The table below lists the formation energy and volume per atom of 9 crystals of space group R-3m that contain chlorine, calculated with PET-MAD-S 1.6 in UPET 0.3.1. The mean atomic mass column is taken from the formula rather than from the calculations.

```
crystal,mean atomic mass (u),formation energy (eV/atom),volume per atom (Å³)
Ag2BrCl,82.77,-0.587,22.81
BaSrCl2F2,55.64,-3.354,25.58
Tl2BrCl,131.03,-1.137,35.22
InAgCl2,73.40,-0.764,25.96
BaMgCl2F2,45.09,-2.754,22.28
BaCaCl2F2,47.72,-3.249,23.74
Cs2Cd2Br3Cl3,83.67,-1.688,31.41
K4TaGaCl12,46.25,-1.865,27.68
Ag4AsCl,90.31,-0.010,20.18
```

Ag4AsCl tops the table for formation energy with −0.010 eV/atom, while BaSrCl2F2 comes last with −3.354 eV/atom. The formation energy and the mean atomic mass broadly move together: crystals with a higher formation energy mostly show a higher mean atomic mass. The tendency does not hold for Ag2BrCl and Tl2BrCl. The formation energy is −0.587 eV/atom for Ag2BrCl and −1.137 eV/atom for Tl2BrCl, while the mean atomic mass is 82.77 u and 131.03 u respectively, so the mean atomic mass of Ag2BrCl is lower. In the series BaMgCl2F2 −2.754 eV/atom, BaCaCl2F2 −3.249 eV/atom, BaSrCl2F2 −3.354 eV/atom, where only one element changes down a group, the formation energy falls at every step. For the 3 entries that contain fluorine, the mean formation energy comes to −3.119 eV/atom. For all other entries it is −1.008 eV/atom.